## Calculated ionisation energy, electron affinity and minimum direct gap for sheets that contain selenium

The values in the following table are the ionisation energy, electron affinity and minimum direct gap of 9 sheets that contain selenium. I obtained them from PBE calculations carried out in GPAW. The structures used here had been relaxed beforehand with rev-vdW-DF2, not with the method of the calculations themselves.

| crystal | form | ionisation energy (eV) | electron affinity (eV) | minimum direct gap (eV) |
|---|---|---|---|---|
| Sb4Te3Se3 | 2 layers | 4.76 | 4.4 | 0.409 |
| ZrSn2Se6 | 2 layers | 5.73 | 5.5 | 0.604 |
| PtSnP2Se6 | 2 layers | 5.15 | 4.3 | 0.828 |
| SnSe | 4 layers | 4.28 | 3.6 | 0.868 |
| ZrSe2 | 3 layers | 5.49 | 5.3 | 0.932 |
| MoSe2 | 2 layers | 5.14 | 4.0 | 1.452 |
| GaSe | 2 layers | 5.50 | 4.0 | 1.531 |
| WSe2 | turned 180°, Se over a hollow | 5.01 | 3.5 | 1.621 |
| B2SeC | 3 layers | 3.84 | 3.6 | 2.804 |

On the whole, the minimum direct gap is smaller where the electron affinity is larger. Compare ZrSe2 and PtSnP2Se6. Although the electron affinity of ZrSe2 (5.3 eV) is larger than that of PtSnP2Se6 (4.3 eV), the minimum direct gap of ZrSe2 (0.932 eV) is larger than that of PtSnP2Se6 (0.828 eV).

Among the crystals that contain tin, 3 in all, the minimum direct gap averages 0.767 eV. The remaining crystals average 1.458 eV. I find the largest minimum direct gap for B2SeC and the smallest for Sb4Te3Se3, at 2.804 eV and 0.409 eV respectively.